**The longitudinal speed of sound, formation energy and bulk modulus of crystals that contain gallium**

The longitudinal speed of sound, formation energy and bulk modulus of 8 crystals that contain gallium are shown below. They were computed with MACE 0.3.16 at the MACE-MPA-0 level. Some of these crystals exist only on paper. Calculations of this kind do not show which of them can be made.

```json
[
  {"crystal": "LiGa2Cd", "structure": "P2/m", "longitudinal speed of sound (km/s)": 2.755, "formation energy (eV/atom)": -0.13, "bulk modulus (GPa)": 36.7},
  {"crystal": "AlGa2In2Sb2As3", "structure": "Cm", "longitudinal speed of sound (km/s)": 4.073, "formation energy (eV/atom)": -0.24, "bulk modulus (GPa)": 51.4},
  {"crystal": "ScGaInAs3", "structure": "I4mm", "longitudinal speed of sound (km/s)": 4.177, "formation energy (eV/atom)": -0.43, "bulk modulus (GPa)": 55.7},
  {"crystal": "Ga4CoIr3", "structure": "Im-3m", "longitudinal speed of sound (km/s)": 4.590, "formation energy (eV/atom)": -0.35, "bulk modulus (GPa)": 223.9},
  {"crystal": "Sr2GaSbO6", "structure": "P4/mmm", "longitudinal speed of sound (km/s)": 6.509, "formation energy (eV/atom)": -2.33, "bulk modulus (GPa)": 137.9},
  {"crystal": "YScGa2O6", "structure": "P2_1/c", "longitudinal speed of sound (km/s)": 6.569, "formation energy (eV/atom)": -2.71, "bulk modulus (GPa)": 137.8},
  {"crystal": "YGaO3", "structure": "P6_3/mmc", "longitudinal speed of sound (km/s)": 6.844, "formation energy (eV/atom)": -2.87, "bulk modulus (GPa)": 159.9},
  {"crystal": "YAl6GaN8", "structure": "C2/m", "longitudinal speed of sound (km/s)": 9.240, "formation energy (eV/atom)": -1.00, "bulk modulus (GPa)": 219.8}
]
```

Ga4CoIr3 has the highest bulk modulus in the table (223.9 GPa). The lowest belongs to LiGa2Cd (36.7 GPa). Crystals with a higher longitudinal speed of sound mostly have a higher bulk modulus as well. YScGa2O6 goes against this tendency when set beside Ga4CoIr3. Its longitudinal speed of sound is higher (6.569 km/s against 4.590 km/s). Its bulk modulus is lower (137.8 GPa against 223.9 GPa). The 3 crystals that contain yttrium have a mean bulk modulus of 172.5 GPa. The others have a mean of 101.1 GPa.